**Calculated band gaps across crystals of space group Cmc2_1**

For 8 crystals of space group Cmc2_1, the table gives the band gaps that VASP yields at the r2SCAN+rVV10 level. We take the crystal structures as relaxed with r2SCAN and do not relax them again. The formula alone fixes the mean atomic mass, so the calculations do not affect it.

| crystal | mean atomic mass (u) | band gap (eV) |
|---|---|---|
| MoP2 | 52.63 | 0.0 |
| Al2O3 | 20.39 | 4.9 |
| Pd2As | 95.92 | 0.0 |
| ScIn2N3 | 52.77 | 1.9 |
| MgCd3O4 | 53.19 | 0.8 |
| ZrGeTe4 | 112.38 | 0.6 |
| ZrTi3Si4 | 43.40 | 0.0 |
| LaTaO4 | 63.98 | 3.8 |

Across the table, the mean atomic mass gives no clear guide to the band gap. Splitting the table, we find a mean band gap of 3.2 eV for the 3 crystals that contain oxygen and of 0.5 eV for all others.